Each row of the table is one of 10 crystals of space group R3m. The density, Poisson's ratio and transverse speed of sound are given for each. The calculations used Stillinger-Weber and were run in LAMMPS.

| crystal | density (g/cm³) | Poisson's ratio | transverse speed of sound (km/s) |
|---|---|---|---|
| Zn3Cd5SeS7 | 4.75 | 0.2705 | 2.9 |
| Zn3Cd2Se4S | 5.30 | 0.2834 | 2.5 |
| Cd8TeSe4S3 | 5.47 | 0.2525 | 2.4 |
| Zn3CdTeSe3 | 5.50 | 0.2968 | 2.4 |
| Zn2Cd3Te5 | 5.82 | 0.3126 | 1.9 |
| Cd2TeSe | 5.83 | 0.2813 | 2.0 |
| ZnHgS2 | 6.14 | 0.3532 | 2.1 |
| Zn2Hg3Se2S3 | 6.76 | 0.3272 | 2.0 |
| Hg5TeSeS3 | 7.98 | 0.3513 | 1.5 |
| Hg5Te4S | 8.08 | 0.3498 | 1.4 |

Now compare density and transverse speed of sound. Crystals with a higher density mostly have a lower transverse speed of sound. This is a tendency, not a strict rule. Here is a case that breaks the rule. ZnHgS2 has a density of 6.14 g/cm³, Zn2Cd3Te5 one of 5.82 g/cm³. So the density is higher for ZnHgS2. Its transverse speed of sound is 2.1 km/s, though, and that is higher than 1.9 km/s for Zn2Cd3Te5. Compare two groups. Group one: the 6 crystals that contain cadmium, with a mean density of 5.45 g/cm³. Group two: the rest, with 7.24 g/cm³.